## Minimum direct gap, electron affinity and ionisation energy across films with (100) faces that contain sulfur

The following table gathers the minimum direct gap, electron affinity and ionisation energy of 11 films with (100) faces that contain sulfur. All values come from calculations with HSE06@PBE, carried out in GPAW. The geometries entering these calculations come from a prior relaxation with PBEsol.

| crystal | crystal structure | film | minimum direct gap (eV) | electron affinity (eV) | ionisation energy (eV) |
|---|---|---|---|---|---|
| Pb6TeSe2S3(100) | C2/m | 19.2 Å | 0.613 | 3.97 | 4.58 |
| Pb3TeSeS(100) | I4mm | 8.7 Å | 1.298 | 3.75 | 4.91 |
| Pb2SeS(100) | P4/nmm | 6.4 Å | 1.442 | 3.83 | 4.76 |
| Sn2SeS(100) | Pmn2_1 | 4.1 Å | 1.565 | 3.81 | 5.21 |
| AgAuS(100) | Cmcm | 8.9 Å | 1.829 | 4.20 | 6.01 |
| AlGaS3(100) | C2/m | 22.7 Å | 1.854 | 5.00 | 6.85 |
| LaAgSO(100) | P4/nmm | 8.1 Å | 2.278 | 2.45 | 4.73 |
| Si5S2O8(100) | – | 10 Å, S at the surface | 2.681 | 3.34 | 5.00 |
| Zr2SO3(100) | – | 10 Å, S at the surface | 3.112 | 4.66 | 7.20 |
| LiGaS2(100) | Pmn2_1 | 13.3 Å | 3.471 | 3.44 | 6.78 |
| LiZnPS4(100) | I-4 | 8.6 Å | 3.954 | 3.16 | 7.01 |

In the table, Zr2SO3(100) has the highest ionisation energy and Pb6TeSe2S3(100) the lowest, with values of 7.20 eV and 4.58 eV respectively. In most cases, a crystal with a larger minimum direct gap also has a higher ionisation energy, though this should be read as a tendency rather than a strict rule. LaAgSO(100) is one case that doesn't fit. Its minimum direct gap of 2.278 eV is larger than the 1.565 eV of Sn2SeS(100). Its ionisation energy of 4.73 eV is lower than the 5.21 eV of Sn2SeS(100). The 4 crystals that contain selenium have a mean ionisation energy of 4.87 eV, while the remaining ones average 6.23 eV.